The following table gives band gaps for 6 crystals of space group F-43m. The values were obtained from PBE calculations performed with VASP. The structures used here are those obtained from an earlier relaxation with r2SCAN. Mean atomic mass is included as a quantity fixed by the formula, independent of the calculations.

<table>
<tr><th>crystal</th><th>band gap (eV)</th><th>mean atomic mass (u)</th></tr>
<tr><td>CsLiMoS4</td><td>1.59</td><td>52.0</td></tr>
<tr><td>CsHgMoS4</td><td>0.00</td><td>79.7</td></tr>
<tr><td>KCaZrTaO6</td><td>2.76</td><td>44.7</td></tr>
<tr><td>CsAgMoS4</td><td>1.85</td><td>66.4</td></tr>
<tr><td>CsCuMoS4</td><td>1.56</td><td>60.1</td></tr>
<tr><td>CsInMoS4</td><td>1.00</td><td>67.4</td></tr>
</table>

- The band gap ranges from 0.00 eV for CsHgMoS4 to 2.76 eV for KCaZrTaO6.
- In general, the mean atomic mass is lower where the band gap is larger, although the trend is not strict.
- CsAgMoS4 and CsLiMoS4 run against this tendency. The band gap of CsAgMoS4 is larger (1.85 eV against 1.59 eV), yet its mean atomic mass is higher (66.4 u against 52.0 u).